Density and degree of spin polarisation near the Fermi level of crystals of space group P-6m2

We calculated the density and degree of spin polarisation near the Fermi level of 7 crystals of space group P-6m2 with PBEsol in Quantum ESPRESSO. The results are collected in the table below.

```
crystal   density (g/cm³)  degree of spin polarisation (%)
Ca3VAs2C             3.68                             22.5
Co3Si2               6.74                             28.7
FeCo2Ni              9.13                             60.5
CoNi2Cu              9.38                             69.8
FeCo2Pd              9.80                             70.2
CoNi2Pd             10.07                             70.3
FeCo2Pt             12.68                             67.2
```

CoNi2Pd has the highest degree of spin polarisation near the Fermi level, 70.3 %. Ca3VAs2C has the lowest, 22.5 %. In general, the density is higher where the degree of spin polarisation near the Fermi level is higher, although there are exceptions. Compare FeCo2Pd and FeCo2Pt. FeCo2Pd has the higher degree of spin polarisation near the Fermi level, 70.2 % against 67.2 %. Its density, however, is lower: 9.80 g/cm³ against 12.68 g/cm³.